## Maximum atomic spin moments of crystals that contain vanadium

Listed here are 16 crystals that contain vanadium with their maximum atomic spin moments, calculated with r2SCAN in VASP. Structural relaxation had been done with PBE+U before these calculations. The mean atomic mass follows directly from the formula and was not calculated.

| crystal | structure | max. spin moment of an atom (μB) | mean atomic mass (u) |
|---|---|---|---|
| Sr3VFeO7 | I4mm | 3.84 | 40.1 |
| V2Zn2FeO8 | Cmce | 3.63 | 32.0 |
| SrVGeO4 | Pnma | 2.62 | 39.3 |
| K3VSi2O7 | Cmcm | 1.90 | 25.9 |
| VBiO2F2 | C2/c | 1.86 | 55.0 |
| SrV4Au3O12 | P-1 | 1.71 | 53.7 |
| MgVGeO5 | P-1 | 1.02 | 28.5 |
| ZrV6Pb2O18 | P1 | 0.97 | 40.7 |
| Cs2VMo3O12 | C2 | 0.93 | 44.3 |
| V4AuO10 | C2/m | 0.77 | 37.4 |
| NaV2TlO6 | C2/c | 0.00 | 42.5 |
| VPb2O2F5 | P-1 | 0.00 | 59.2 |
| KBa4V3O12 | Im-3m | 0.00 | 46.7 |
| Li2VAgO4 | Pmn2_1 | 0.00 | 29.6 |
| NaV6O15F | Amm2 | 0.00 | 25.5 |
| NaMg4VO7 | P6_3mc | 0.00 | 21.8 |

Crystals that contain strontium (3 of them) have a mean maximum atomic spin moment of 2.72 μB, compared with 0.85 μB for the others. We find no clear link between the maximum atomic spin moment and the mean atomic mass here.